The values of distance to the site's neighbours, density of states near the Fermi level and change in volume per atom in the table come from PBE calculations in the unnamed code on 9 point defects in crystals that contain rhodium.

| crystal | crystal structure | defect | mean distance to neighbours (Å) | DOS within 0.4 eV of the Fermi level (states/eV per atom) | change in volume (%) |
|---|---|---|---|---|---|
| CaRh2 | cubic Laves | Pt-doped, cell of 24 atoms | 2.70 | 0.98 | 0.322 |
| LiRh2Si2 | P4/mbm | Sb-doped, cell of 30 atoms | 2.73 | 0.31 | 2.934 |
| Li2Ga4PtRh | R-3m | Sn-doped, +2% biaxial strain in the (0001) plane, cell of 32 atoms | 2.92 | 0.32 | 0.792 |
| Co2NiRh | Pmm2 | 6.25% Ru | 2.59 | 1.18 | 0.935 |
| Al5Rh2 | P6_3/mmc | Ni-doped, cell of 28 atoms | 2.48 | 0.21 | -1.311 |
| CoRh | R-3m | Ni-doped, cell of 32 atoms | 2.59 | 1.38 | -0.864 |
| Al6CoRh3Ru2 | Pmmm | 8.33% Fe | 2.58 | 0.36 | -0.299 |
| RhRu3 | P-6m2 | 8.33% Au, −0.5% biaxial strain in the (0001) plane | 2.71 | 1.15 | 0.929 |
| RhRu5 | Pmm2 | 25% Ag | 2.73 | 0.95 | 0.925 |

The density of states near the Fermi level ranges from 0.21 states/eV per atom for Ni-doped Al5Rh2 to 1.38 states/eV per atom for Ni-doped CoRh. Sorting by the density of states near the Fermi level leaves the change in volume per atom without any clear pattern.